The following table gives the electron affinity and ionisation energy of 9 films with (10-10) faces. Every value in it was calculated with LDA in GPAW 26.7.0.

```
crystal        crystal structure              film  electron affinity (eV)  ionisation energy (eV)
MgS(10-10)                P6_3mc             3.4 Å                     2.9                   6.334
AlN(10-10)              wurtzite            16.1 Å                     3.1                   5.895
CdSe(10-10)             wurtzite             3.7 Å                     4.1                   5.722
CdTe(10-10)             wurtzite             3.9 Å                     3.8                   5.479
K2BrCl(10-10)               R-3m             7.6 Å                     2.6                   5.192
SiC(10-10)                P6_3mc   8.0 Å, H-capped                     2.5                   5.179
Cs2ICl(10-10)               R-3m            10.1 Å                     1.9                   5.012
SiGe3(10-10)              P6_3mc   6.8 Å, H-capped                     3.7                   4.666
GeSn(10-10)             wurtzite  11.1 Å, H-capped                     4.0                   4.462
```

I find the highest ionisation energy for MgS(10-10), at 6.334 eV, and the lowest for GeSn(10-10), at 4.462 eV. I can make out no clear relation between electron affinity and ionisation energy in this table.